For 12 point defects in crystals that contain rubidium, the table reports the maximum atomic spin moment and gap between filled and empty levels, computed at the HSE06 level in VASP. Before the present calculations, each structure was relaxed with PBE.

```
crystal      crystal structure                                                                               defect  max. spin moment of an atom (μB)  gap between filled and empty levels (eV)
RbYS2                     R-3m                                                          S vacancy, cell of 27 atoms                               0.0                                      0.60
RbKH2                     R-3m                                                     H interstitial, cell of 29 atoms                               0.0                                      1.15
Rb2Sn2O3                  R-3m                                           Rb vacancy (site 2 of 2), cell of 27 atoms                               0.1                                      0.00
Cs2Rb2BrCl3               Pmm2  Cs vacancy (site 2 of 2), +0.8% biaxial strain in the (100) plane, cell of 31 atoms                               0.1                                      0.20
Cs2Rb2PCl                 R-3m                                                            S-doped, cell of 24 atoms                               0.1                                      0.32
Rb2Mg2BiSb                P4mm                                                           Na-doped, cell of 24 atoms                               0.2                                      0.25
RbI                  rock salt                                                    Cu interstitial, cell of 33 atoms                               0.2                                      0.85
RbLaS2                    R-3m          La-on-Rb antisite, −2% biaxial strain in the (0001) plane, cell of 28 atoms                               0.3                                      0.25
RbKAl2Ge2O8                 P3                                                                              12.5% H                               0.3                                      1.30
RbNaHI                    P4mm                                                                               25% Te                               0.5                                      0.00
Rb2PtI6                  Fm-3m                                                     O interstitial, cell of 37 atoms                               1.3                                      0.31
Rb2MnS2                   Ibam                                                                               25% Ba                               4.1                                      0.26
```

These data do not suggest a clear dependence of the gap between filled and empty levels on the maximum atomic spin moment.